For 14 crystals that contain lithium, we calculated the mean nearest-neighbour distance and maximum zone-centre phonon frequency without LO shift with PET-OMat-S in UPET 0.3.1, and the results are collected in the table below.

```
crystal            mean nearest-neighbour distance (Å)  max. phonon at Γ, no LO shift (cm⁻¹)
Li2MnN2 (P-3m1)                                 1.9578                                669.76
Na5LiS6 (Amm2)                                  2.4934                                466.77
LiHf2FeO6 (R3)                                  2.0378                                690.12
LiZrS2 (R3m)                                    2.6099                                337.95
LiGaO2 (R-3m)                                   2.0605                                559.14
LiFeC2O6 (R32)                                  1.4693                               1387.99
Li4InH4 (I4/m)                                  1.9808                               1087.63
Li4BN2Cl (P4/mmm)                               1.8836                               1653.02
Li3Fe3Se4 (Cm)                                  2.4985                                376.97
Li2TiNiS4 (P2/m)                                2.3740                                418.74
LiSbTe2 (R-3m)                                  3.0506                                212.17
LiAgSe (P2_1)                                   2.6706                                320.72
LiCdAuSn (F-43m)                                2.9577                                226.46
LiF (rock salt)                                 2.0303                                252.87
```

Across the table, maximum zone-centre phonon frequency without LO shift and mean nearest-neighbour distance broadly move in opposite directions. For Na5LiS6 and LiF, the trend does not hold: the maximum zone-centre phonon frequency without LO shift is 466.77 cm⁻¹ for Na5LiS6 and 252.87 cm⁻¹ for LiF, whereas the mean nearest-neighbour distance is 2.4934 Å and 2.0303 Å, respectively, so the mean nearest-neighbour distance of Na5LiS6 is larger. Among the crystals listed, the highest maximum zone-centre phonon frequency without LO shift is found for Li4BN2Cl, at 1653.02 cm⁻¹, while LiSbTe2 has the lowest, at 212.17 cm⁻¹.